## Calculated gap between filled and empty levels and maximum shift of a host atom for nitrogen interstitials

The values in the table are computed ones: the gap between filled and empty levels and maximum shift of a host atom of 12 nitrogen interstitials, from r2SCAN runs in VASP.

| crystal | crystal structure | defect | gap between filled and empty levels (eV) | max. shift of a host atom (Å) |
|---|---|---|---|---|
| ScAlN2 | R-3m | N interstitial, cell of 33 atoms | 0.00 | 0.648 |
| ScInN2 | Amm2 | N interstitial, cell of 25 atoms | 0.00 | 0.588 |
| YSc3AlN5 | Cm | N interstitial, cell of 31 atoms | 0.00 | 0.660 |
| Si | Ia-3 | N interstitial, cell of 33 atoms | 0.00 | 0.770 |
| BN | zinc blende | N interstitial, cell of 55 atoms | 0.00 | 0.619 |
| Ti5SiN8 | I-4 | N interstitial, cell of 29 atoms | 0.41 | 0.849 |
| InGaZnO4 | R3m | N interstitial, cell of 29 atoms | 0.49 | 0.698 |
| Ge2SiN4 | I-42d | N interstitial, cell of 29 atoms | 0.85 | 0.561 |
| Al6P5N | P31m | N interstitial, cell of 37 atoms | 0.87 | 0.622 |
| ScGaN2 | P3m1 | N interstitial, cell of 37 atoms | 0.88 | 0.646 |
| Na3BN2 | P2_1/c | N interstitial, cell of 25 atoms | 1.32 | 0.335 |
| BeSiN2 | I-42d | N interstitial, cell of 33 atoms | 1.72 | 0.832 |

The gap between filled and empty levels does not follow the maximum shift of a host atom in any clear way across these crystals. The largest maximum shift of a host atom belongs to the N interstitial in Ti5SiN8 (0.849 Å), the smallest maximum shift of a host atom to the N interstitial in Na3BN2 (0.335 Å).

With nearly equal maximum shift of a host atom (0.619 Å and 0.622 Å), the N interstitial in BN and the N interstitial in Al6P5N still end up with quite different values of the gap between filled and empty levels, 0.00 eV and 0.87 eV. The 4 crystals that contain silicon have a mean maximum shift of a host atom of 0.753 Å, the others one of 0.602 Å.